Table of density of states near the Fermi level and net spin moment per atom for films that contain iron

For 11 films that contain iron, density of states near the Fermi level and net spin moment per atom were calculated with r2SCAN+rVV10 using VASP and are tabulated below. The crystal structures had been relaxed with PBEsol before these calculations.

```
crystal         crystal structure                    film  DOS within 0.2 eV of the Fermi level (states/eV per atom)  net moment per atom (μB)
FeB4(010)                    Pnnm                   5.3 Å                                                        0.3                      0.20
Fe2B(101)                  I4/mcm                   4.8 Å                                                        0.4                      1.67
LiFe6Ge4(0001)               R-3m                  19.1 Å                                                        0.5                      1.23
Fe3Te4Se2(010)                  –  9 Å, Se at the surface                                                        0.6                      0.49
FeSb2(010)                   Pnnm                  12.9 Å                                                        0.6                      0.52
AlFe3(111)             Cu3Au type                   6.2 Å                                                        0.6                      1.89
MnFeNi(110)                  I4mm                   8.6 Å                                                        0.7                      2.42
Fe4Co(001)                 I4/mmm                  14.1 Å                                                        0.7                      2.57
MnAlFe2(110)              Heusler                   6.0 Å                                                        0.7                      1.93
FePd(10-10)             NiAs type                   4.6 Å                                                        0.8                      1.70
FeNi(110)                  P4/mmm                   3.5 Å                                                        0.9                      1.91
```

In most cases a crystal with a higher density of states near the Fermi level also has a larger net spin moment per atom. Compared with Fe2B(101), Fe3Te4Se2(010) has the higher density of states near the Fermi level (0.6 states/eV per atom against 0.4 states/eV per atom), yet its net spin moment per atom of 0.49 μB is smaller than the 1.67 μB of Fe2B(101). Of all entries, Fe4Co(001) has the largest net spin moment per atom and FeB4(010) the smallest net spin moment per atom, at 2.57 μB and 0.20 μB.